# Summary of minimum direct gaps across crystals of space group P4/mmm that contain oxygen

I've put the minimum direct gaps of 13 crystals of space group P4/mmm that contain oxygen into the table below. The figures come from AM05 calculations run in ABINIT 10.8.3. The crystal structures themselves come from an earlier relaxation with PBE. I worked out the mean atomic mass from each formula, so it isn't a product of the calculations.

| crystal | mean atomic mass (u) | minimum direct gap (eV) |
|---|---|---|
| HfTiPb2O6 | 74 | 1.704 |
| Ba2SrHf3O9 | 69 | 3.819 |
| TiSnPb2O6 | 68 | 1.883 |
| ZrTiPb2O6 | 65 | 1.710 |
| CaHfSO2 | 57 | 2.777 |
| ZrHfO4 | 56 | 3.295 |
| Sr2HfTiO6 | 50 | 2.080 |
| CaTi2PbO6 | 44 | 2.038 |
| TiGe2SnO6 | 41 | 1.869 |
| BaCaTi2O6 | 37 | 2.028 |
| CaTi2SnO6 | 35 | 1.756 |
| Ca2ZrTiO6 | 32 | 1.957 |
| Li5CuSO2 | 18 | 2.355 |

- The mean atomic mass and the minimum direct gap seem to vary quite independently of each other in these crystals.
- The mean minimum direct gap is 1.892 eV for the 9 crystals that contain titanium and 3.062 eV for all the others.
- The minimum direct gap ranges from 1.704 eV for HfTiPb2O6 up to 3.819 eV for Ba2SrHf3O9.